Films that contain selenium: electron affinity, ionisation energy and band gap

This entry records electron affinity, ionisation energy and band gap for 9 films that contain selenium. None of the values are measured: each comes from an r2SCAN+D3(BJ) calculation in GPAW. These runs used structures relaxed previously with PBEsol.

| crystal | crystal structure | film | electron affinity (eV) | ionisation energy (eV) | band gap (eV) |
|---|---|---|---|---|---|
| LiAsSe2(010) | Cc | 8.1 Å | 4.62 | 5.49 | 0.874 |
| GaCuSe2(110) | I-42d | 7.9 Å | 3.85 | 5.29 | 1.445 |
| Cd2TeSe(110) | – | 9 Å, Te at the surface | 3.81 | 5.44 | 1.630 |
| NaBiSe2(11-20) | R3m | 9.8 Å | 3.74 | 5.40 | 1.660 |
| ZnHgSeS(11-20) | P3m1 | 8.0 Å | 4.20 | 5.88 | 1.684 |
| CdSe(110) | – | 9 Å, Se at the surface | 4.19 | 5.98 | 1.786 |
| Cd2SeS(110) | – | 9 Å, S at the surface | 4.29 | 6.10 | 1.811 |
| ZnCd2SeS2(100) | I-4m2 | 8.1 Å | 3.97 | 5.94 | 1.971 |
| ZnSe(110) | zinc blende | 15.9 Å | 3.73 | 5.95 | 2.216 |

Where the ionisation energy is higher, the band gap is mostly larger as well, though not in every case. Compare LiAsSe2(010) and NaBiSe2(11-20). Although LiAsSe2(010) has the higher ionisation energy (5.49 eV, with 5.40 eV for NaBiSe2(11-20)), its band gap is smaller, at 0.874 eV against 1.660 eV.